**Bulk modulus, density and transverse speed of sound of crystals of space group P2_1**

Here we look at 10 crystals of space group P2_1. Their bulk modulus, density and transverse speed of sound were calculated in UPET with PET-OMat-S, and the table below shows the results.

```
crystal    bulk modulus (GPa)  density (g/cm³)  transverse speed of sound (km/s)
CoPdGe2                 105.9            8.999                             1.881
FeNiSi2                 206.4            6.419                             4.136
Ni2SiGe                 144.0            7.342                             2.110
MgAlPt2                 144.4           11.796                             2.000
Mn2AlP                  127.9            5.730                             4.004
Ba2SnPbS4                25.0            4.790                             1.681
CuAgPdSn                105.6            9.848                             1.700
CoIrSi2                 233.7           10.359                             2.773
Pd2Sb2PBr                81.3            7.238                             1.824
PdPtSiGe                 95.2           10.112                             1.998
```

As for the bulk modulus, the two ends of the range are marked by CoIrSi2 with 233.7 GPa and by Ba2SnPbS4 with 25.0 GPa. Crystals with a higher transverse speed of sound tend to have a higher bulk modulus as well. You can see an exception in Mn2AlP and MgAlPt2: Mn2AlP has the higher transverse speed of sound of the two, 4.004 km/s compared with 2.000 km/s, and still its bulk modulus (127.9 GPa) is lower than that of MgAlPt2 (144.4 GPa). Averaged over the 4 crystals that contain silicon, the bulk modulus comes to 169.8 GPa, compared with 98.3 GPa for the rest of the table.